**Elastic constant C11 and lattice parameter a of crystals of space group P6_3/mmc that contain nitrogen**

The values in this table were calculated, not taken from elsewhere: elastic constant C11 and lattice parameter a for 10 crystals of space group P6_3/mmc that contain nitrogen, from SevenNet-l3i5 runs in SevenNet.

```
crystal  C11 (GPa)   a (Å)
Hf2SN2         267  3.5927
Zr4AlN3        296  3.2540
Hf4AlN3        263  3.2164
Ti3InN2        305  3.0688
Ti3GaN2        342  3.0049
Ti3AlN2        334  2.9993
MgTiN2         336  2.9884
TiMnN2         430  2.9462
GaWN2          558  2.9267
TiMoN2         395  2.8904
```

Of all the crystals in the table, GaWN2 came out with the highest elastic constant C11, 558 GPa, while Hf4AlN3 came out with the lowest elastic constant C11, 263 GPa. The lattice parameter a and the elastic constant C11 tended to move in opposite directions: where the lattice parameter a was larger, the elastic constant C11 was mostly lower. Hf2SN2 and Hf4AlN3 did not fit this. The lattice parameter a of Hf2SN2 was larger (3.5927 Å against 3.2164 Å), but its elastic constant C11 was higher, 267 GPa against 263 GPa.